Below are 10 crystals that contain tungsten with their volume per atom, density of states near the Fermi level and density. All values were calculated with PBE using VASP.

\begin{tabular}{lrrrr}
\hline
crystal & structure & volume per atom (Å³) & DOS within 0.2 eV of the Fermi level (states/eV per atom) & density (g/cm³) \\
\hline
TiIn6W & C2/m & 21.020 & 0.57 & 9.09 \\
TaW & CsCl type & 17.056 & 0.74 & 17.76 \\
TiWSe2 & P-3m1 & 16.913 & 0.74 & 9.56 \\
Ta2IrW & P4/mmm & 16.701 & 0.64 & 18.34 \\
PtWGe & I4mm & 16.124 & 0.58 & 15.50 \\
ZrTa2WC4 & Cmmm & 11.392 & 0.31 & 12.48 \\
Ta4WC5 & I4/m & 11.082 & 0.35 & 14.50 \\
WMo3C4 & Pmm2 & 10.453 & 0.21 & 10.32 \\
W3MoN4 & Pmm2 & 10.346 & 0.52 & 14.11 \\
CrWMo2N4 & P-3m1 & 9.708 & 0.49 & 10.34 \\
\hline
\end{tabular}

TiIn6W comes out on top for volume per atom with 21.020 Å³, while CrWMo2N4 sits at the bottom with 9.708 Å³. There is a general tendency here: the volume per atom is mostly larger where the density of states near the Fermi level is higher.

W3MoN4 doesn't follow this tendency: its density of states near the Fermi level is higher than that of ZrTa2WC4 (0.52 states/eV per atom against 0.31 states/eV per atom), yet its volume per atom is smaller (10.346 Å³ against 11.392 Å³). On average, the volume per atom is 10.169 Å³ for the 3 crystals that contain molybdenum and 15.755 Å³ for the rest. Although the density of states near the Fermi level of TiIn6W (0.57 states/eV per atom) is close to that of PtWGe (0.58 states/eV per atom), the volume per atom is quite different: 21.020 Å³ for TiIn6W and 16.124 Å³ for PtWGe.